Calculated maximum atomic spin moment, work function, mean nearest-neighbour distance and density of states near the Fermi level of films with (110) faces

For this exercise we took 12 films with (110) faces and calculated their maximum atomic spin moment, work function, mean nearest-neighbour distance and density of states near the Fermi level with PBEsol, using GPAW. The results are in the table.

| crystal | crystal structure | film | max. spin moment of an atom (μB) | work function (eV) | mean nearest-neighbour distance (Å) | DOS within 0.2 eV of the Fermi level (states/eV per atom) |
|---|---|---|---|---|---|---|
| Sc2TiN3(110) | – | 10 Å, Ti at the surface | 0.335 | 3.68 | 2.079 | 0.40 |
| MnAu2(110) | I4/mmm | 7.1 Å | 3.889 | 4.82 | 2.735 | 0.52 |
| CoAg(110) | P4/nmm | 5.8 Å | 1.845 | 4.66 | 2.477 | 0.68 |
| CoCuSi(110) | – | 8 Å, Cu at the surface | 0.415 | 4.72 | 2.252 | 0.73 |
| CoCu3(110) | Pmmm | 6.1 Å | 1.537 | 4.96 | 2.433 | 0.85 |
| Mn2CdSi(110) | P4/mmm | 5.8 Å | 2.826 | 4.43 | 2.506 | 0.86 |
| TiVFe2(110) | P4/mmm | 6.1 Å | 0.209 | 4.58 | 2.411 | 0.96 |
| Fe5Cu2(110) | – | 14 Å, Cu at the surface | 2.318 | 4.83 | 2.425 | 0.99 |
| MnRh(110) | CsCl type | 10.6 Å | 3.635 | 4.66 | 2.546 | 1.09 |
| MnCdCoSi(110) | P4mm | 3.9 Å | 3.107 | 4.64 | 2.444 | 1.12 |
| CoPt(110) | P4/mmm | 7.5 Å | 1.973 | 5.20 | 2.539 | 1.45 |
| Ni(110) | fcc | 14.7 Å | 0.792 | 4.67 | 2.410 | 1.71 |

Looking down the maximum atomic spin moment column, we found the largest value for MnAu2(110) (3.889 μB) and the smallest for TiVFe2(110) (0.209 μB). The mean nearest-neighbour distance and the maximum atomic spin moment tended to move together. Crystals whose mean nearest-neighbour distance was larger mostly had a maximum atomic spin moment that was larger. The trend breaks for CoPt(110) and MnCdCoSi(110). Although the mean nearest-neighbour distance of CoPt(110) is larger (2.539 Å, compared with 2.444 Å for MnCdCoSi(110)), the maximum atomic spin moment of CoPt(110) is smaller (1.973 μB, compared with 3.107 μB). The 4 crystals that contain manganese had a mean maximum atomic spin moment of 3.364 μB. For the other crystals the mean was 1.178 μB.